The table below lists net spin moment per atom and band gap for 8 crystals of four elements, calculated with PBE in GPAW 26.7.0. Structural relaxation had been carried out earlier with r2SCAN, not with the method of these calculations. The column for mean atomic mass is obtained from the formula of each crystal and not from the calculations.

| crystal | structure | net moment per atom (μB) | band gap (eV) | mean atomic mass (u) |
|---|---|---|---|---|
| Li6VBr7Cl | I4mm | 0.20 | 1.4 | 46 |
| TaVFe2O8 | Amm2 | 0.82 | 0.0 | 39 |
| Li6VBr4Cl4 | I4/mmm | 0.20 | 1.5 | 37 |
| Li6VBr2Cl6 | Fm-3m | 0.20 | 1.6 | 31 |
| SrTi2B2O7 | R32 | 0.17 | 0.3 | 26 |
| MnZnC2O6 | R-3 | 0.50 | 2.2 | 24 |
| CuH4Cl2O2 | C2/m | 0.11 | 0.2 | 19 |
| CoH4Cl2O2 | C2/m | 0.33 | 0.4 | 18 |

The net spin moment per atom does not follow the mean atomic mass in any evident way here. The mean net spin moment per atom is 0.21 μB among the 5 crystals that contain chlorine and 0.50 μB among the remainder. Of all entries, TaVFe2O8 has the largest net spin moment per atom (0.82 μB) and CuH4Cl2O2 the smallest (0.11 μB).